For 11 crystals that contain tellurium we calculated the mean nearest-neighbour distance, Poisson's ratio, formation energy and shear modulus with rVV10, running the unnamed code, and the results are summarised below.

| crystal | structure | mean nearest-neighbour distance (Å) | Poisson's ratio | formation energy (eV/atom) | shear modulus (GPa) |
|---|---|---|---|---|---|
| Te2H16C11 | P-1 | 1.211 | 0.328 | −0.05 | 5 |
| ZrTe2 | P6_3/mmc | 2.956 | 0.334 | −0.73 | 12 |
| In2TeSe | R3m | 2.798 | 0.281 | −0.37 | 13 |
| TeSe11 | C2 | 2.485 | 0.267 | 0.00 | 15 |
| AsP3Te6 | Cm | 2.680 | 0.293 | 0.13 | 15 |
| Ga2TeSe | Pm | 2.543 | 0.269 | −0.43 | 15 |
| Ge4Te3Se | R-3m | 2.713 | 0.240 | −0.13 | 17 |
| Ge4TeSe3 | R-3m | 2.636 | 0.248 | −0.21 | 18 |
| Ga4TeSeS2 | P3m1 | 2.479 | 0.264 | −0.55 | 18 |
| MoTe2 | CdI2 type | 2.780 | 0.272 | −0.01 | 21 |
| W4Te3S5 | Cm | 2.516 | 0.234 | −0.53 | 32 |

ZrTe2 has the highest Poisson's ratio in the table (0.334), and W4Te3S5 the lowest Poisson's ratio (0.234). On the whole, the Poisson's ratio is lower where the shear modulus is higher. Not every pair fits. MoTe2 has a shear modulus of 21 GPa and Ge4Te3Se one of 17 GPa, yet the Poisson's ratio of MoTe2 (0.272) is higher than that of Ge4Te3Se (0.240). The 6 crystals that contain selenium have a mean Poisson's ratio of 0.262, against 0.292 for the rest.